Calculated transverse speed of sound, Poisson's ratio, longitudinal speed of sound and maximum zone-centre phonon frequency without LO shift for crystals that contain nitrogen

Calculations with MACE-MPA-0 in MACE 0.3.16 supplied the transverse speed of sound, Poisson's ratio, longitudinal speed of sound and maximum zone-centre phonon frequency without LO shift shown for the 17 crystals that contain nitrogen in this table.

| crystal | transverse speed of sound (km/s) | Poisson's ratio | longitudinal speed of sound (km/s) | max. phonon at Γ, no LO shift (cm⁻¹) |
|---|---|---|---|---|
| CuTeCN (R3m) | 1.758 | 0.36 | 3.805 | 2221 |
| HgSiSbN (P3m1) | 1.292 | 0.41 | 3.384 | 732 |
| CrBeN2 (P6_3/mmc) | 4.400 | 0.34 | 8.980 | 716 |
| Al6AsP2N3 (P3m1) | 3.796 | 0.33 | 7.507 | 703 |
| Al3GaPN3 (P3m1) | 4.415 | 0.29 | 8.058 | 695 |
| Hf2Ti2C3N (R-3m) | 4.465 | 0.22 | 7.439 | 682 |
| ZrHfN2O (I4mm) | 2.284 | 0.39 | 5.370 | 656 |
| Sc5In2N7 (R-3m) | 4.569 | 0.24 | 7.769 | 589 |
| TaNb3N4 (C2/m) | 2.884 | 0.37 | 6.295 | 568 |
| HfCr5CN5 (P3m1) | 3.870 | 0.29 | 7.156 | 555 |
| Zr2Hf3CN4 (Immm) | 3.808 | 0.26 | 6.698 | 544 |
| HfTiCrN3 (I4mm) | 3.365 | 0.31 | 6.389 | 523 |
| Zr2Hf3TiN6 (C2/m) | 3.619 | 0.29 | 6.637 | 515 |
| TaV4CN4 (P3m1) | 3.654 | 0.33 | 7.285 | 484 |
| ZrMoCN (P3m1) | 3.626 | 0.31 | 6.966 | 478 |
| Zr2MoN3 (Immm) | 3.244 | 0.35 | 6.825 | 455 |
| AcN (wurtzite) | 1.270 | 0.39 | 3.038 | 352 |

Within this table there is no discernible connection between the longitudinal speed of sound and the maximum zone-centre phonon frequency without LO shift. Of the crystals in the table, CuTeCN has the highest maximum zone-centre phonon frequency without LO shift, at 2221 cm⁻¹, and AcN has the lowest, at 352 cm⁻¹.